# Ionisation energy and electron affinity of films that contain germanium

The table below lists the ionisation energy and electron affinity of 13 films that contain germanium, calculated with PBEsol in GPAW.

```
crystal          crystal structure                               film  ionisation energy (eV)  electron affinity (eV)
GeSnO4(001)                P-42_1m                             12.2 Å                     5.9                    5.82
Ge3Cl(111)                       –  10 Å, H-capped, Cl at the surface                     5.9                    5.56
MgGeSb2(11-20)                P3m1                              8.9 Å                     4.7                    4.62
CdGeAs2(110)                 I-42d                              4.2 Å                     5.4                    4.39
TiGeO4(100)                   Imm2                              7.4 Å                     7.9                    4.36
Cu2GeSe2S(100)              Cmc2_1                             11.5 Å                     4.8                    4.30
Ge2SnPb(100)                Pmn2_1                              4.4 Å                     4.5                    4.22
GeSnSeS(11-20)                 R3m                              6.0 Å                     4.5                    4.09
SiGeSn(001)                   C2/m                   10.7 Å, H-capped                     4.2                    4.03
Si3Ge(100)                    C2/m                   19.0 Å, H-capped                     4.6                    3.90
GePb3C2(11-20)                P3m1                              5.9 Å                     4.1                    3.83
SiGe(110)              zinc blende                   17.7 Å, H-capped                     4.4                    3.66
Si2Ge3Sn(11-20)               P3m1                    8.1 Å, H-capped                     4.5                    3.42
```

GeSnO4(001) has the largest electron affinity in the table, 5.82 eV, and Si2Ge3Sn(11-20) the smallest, 3.42 eV. Crystals with a larger electron affinity mostly have a higher ionisation energy as well. Compare SiGeSn(001) and Si2Ge3Sn(11-20): the electron affinity is larger for SiGeSn(001) (4.03 eV, against 3.42 eV), but the ionisation energy is lower (4.2 eV, against 4.5 eV). On average, the electron affinity is 3.75 eV for the 4 crystals that contain silicon and 4.58 eV for the remaining ones.